A survey of films that contain gallium: computed surface energy and mean nearest-neighbour distance

Calculations with SevenNet 0.13.0 at the SevenNet-0 level supply the surface energy and mean nearest-neighbour distance of the 9 films that contain gallium assembled in the table.

\begin{tabular}{lrrrr}
\hline
crystal & crystal structure & film & surface energy (J/m²) & mean nearest-neighbour distance (Å) \\
\hline
ZrGa3(100) & I4/mmm & 3.9 Å & 1.273 & 2.852 \\
Ti3Al2Ga(100) & C2/m & 16.9 Å & 1.855 & 2.772 \\
GaIn2SbAs2(010) & Imm2 & 19.6 Å & 0.457 & 2.591 \\
AlGa2In2As5(11-20) & R3m & 8.3 Å & 0.442 & 2.497 \\
GaAs(10-10) & wurtzite & 10.5 Å & 0.485 & 2.452 \\
ScAl2GaP4(110) & P4/mmm & 5.2 Å & 0.446 & 2.447 \\
Ga4Ni3(001) & C2/m & 9.1 Å & 1.085 & 2.395 \\
GaAlP2(100) & P-4m2 & 13.6 Å & 0.769 & 2.359 \\
AlGa5P6(010) & Cm & 11.7 Å & 0.692 & 2.355 \\
\hline
\end{tabular}

Knowing the surface energy of a crystal in this set says little about its mean nearest-neighbour distance, since the two vary without any evident pattern. Of the crystals in the table, ZrGa3(100) has the largest mean nearest-neighbour distance, at 2.852 Å, while AlGa5P6(010) has the smallest, at 2.355 Å.